**Arsenic-doped crystals: change in volume per atom, substitution energy and distance to the site's neighbours**

Given below: change in volume per atom, substitution energy and distance to the site's neighbours of 11 arsenic-doped crystals. All values were calculated with PET-OMat-S, using UPET.

| crystal | crystal structure | defect | change in volume (%) | substitution energy (eV) | mean distance to neighbours (Å) |
|---|---|---|---|---|---|
| HfS2 | I4_1/amd | As-doped, cell of 24 atoms | 0.61 | 2.724 | 2.69 |
| CaSe | rock salt | As-doped, cell of 32 atoms | 0.03 | 2.511 | 2.92 |
| PaSO | half-Heusler | As-doped, cell of 24 atoms | 2.82 | 1.836 | 2.79 |
| Cd4Hg2Se5S | P3m1 | As-doped, cell of 36 atoms | 0.17 | 1.778 | 2.60 |
| Cu2ZnSnSe4 | I-4 | As-doped, cell of 40 atoms | -0.51 | 1.198 | 2.59 |
| PbSnS2 | Pmmm | As-doped, cell of 24 atoms | 0.18 | 1.120 | 2.93 |
| WSiGe | P4/nmm | As-doped, cell of 24 atoms | 0.98 | 0.968 | 2.69 |
| ScInTe2 | R3m | As-doped, cell of 28 atoms | -1.74 | 0.854 | 2.74 |
| PtP2 | Pa-3 | As-doped, cell of 48 atoms | 0.56 | 0.457 | 2.43 |
| FeGe2 | I4/mcm | As-doped, cell of 24 atoms | 0.29 | 0.098 | 2.93 |
| Si4Ge2SnC3 | R3m | As-doped, cell of 30 atoms | 0.31 | -0.169 | 2.34 |

Sorting by substitution energy gives no clear order in the distance to the site's neighbours. Range of the substitution energy: from -0.169 eV for As-doped Si4Ge2SnC3 to 2.724 eV for As-doped HfS2.